Crystals that contain phosphorus: calculated formation energy, minimum direct gap and volume per atom

For each of 11 crystals that contain phosphorus, we calculated the formation energy, minimum direct gap and volume per atom with r2SCAN, using VASP.

```
crystal    structure  formation energy (eV/atom)  minimum direct gap (eV)  volume per atom (Å³)
Na2Mg2SbP       P4mm                     -0.6803                      1.4                 24.20
NaP3H2O9         P-1                     -2.0632                      6.5                 10.13
Al5In3P8        P3m1                     -0.5702                      1.8                 22.35
Al2SbP           R3m                     -0.4066                      0.8                 24.75
B5As2P3         Imm2                     -0.3268                      1.5                 12.43
Ga4As3P         Pmm2                     -0.4701                      1.2                 22.10
Al7As6P           R3                     -0.6475                      2.4                 22.50
AlPSe4           I-4                     -0.4824                      2.0                 26.75
Ga5AsP4           Cm                     -0.5049                      2.0                 20.72
Cd2PI           P3m1                     -0.3668                      0.5                 32.20
In5As2P3          Cm                     -0.3760                      0.6                 26.80
```

Where the formation energy is higher, the minimum direct gap is usually smaller. The trend has exceptions. AlPSe4 has a higher formation energy than Na2Mg2SbP (-0.4824 eV/atom against -0.6803 eV/atom), yet its minimum direct gap, 2.0 eV, is larger than that of Na2Mg2SbP, 1.4 eV. The minimum direct gap ranges from 0.5 eV for Cd2PI to 6.5 eV for NaP3H2O9.